Using GPAW 26.7.0 with PBEsol, we calculated the band gap and effective hole mass of 10 crystals of space group R-3c, and the results are collected in the table. Unlike the other columns, the mean atomic mass comes directly from the formula, not from calculation.

| crystal | band gap (eV) | mean atomic mass (u) | hole mass (mₑ) |
|---|---|---|---|
| LiNO3 | 3.0 | 14 | 3.52 |
| AlBO3 | 5.8 | 17 | 1.25 |
| ScBO3 | 4.3 | 21 | 1.64 |
| MgTiO3 | 2.4 | 24 | 0.64 |
| TiZnO3 | 2.4 | 32 | 1.33 |
| YAlO3 | 5.0 | 33 | 0.92 |
| ScInO3 | 1.9 | 42 | 0.76 |
| Al2Se3 | 1.2 | 58 | 0.50 |
| LuYO3 | 3.0 | 62 | 0.86 |
| LuBSe3 | 1.5 | 85 | 0.45 |

- Among all entries, AlBO3 shows the largest band gap (5.8 eV) and Al2Se3 the smallest (1.2 eV).
- Across the table, band gap mostly increases along with effective hole mass, so a larger effective hole mass tends to mean a larger band gap.
- LiNO3 and AlBO3 run against this tendency: LiNO3 has the larger effective hole mass of the two (3.52 mₑ against 1.25 mₑ), yet its band gap is smaller (3.0 eV against 5.8 eV).
- Of the entries, 3 contain aluminium. Their mean band gap is 4.0 eV, against 2.6 eV for the remainder.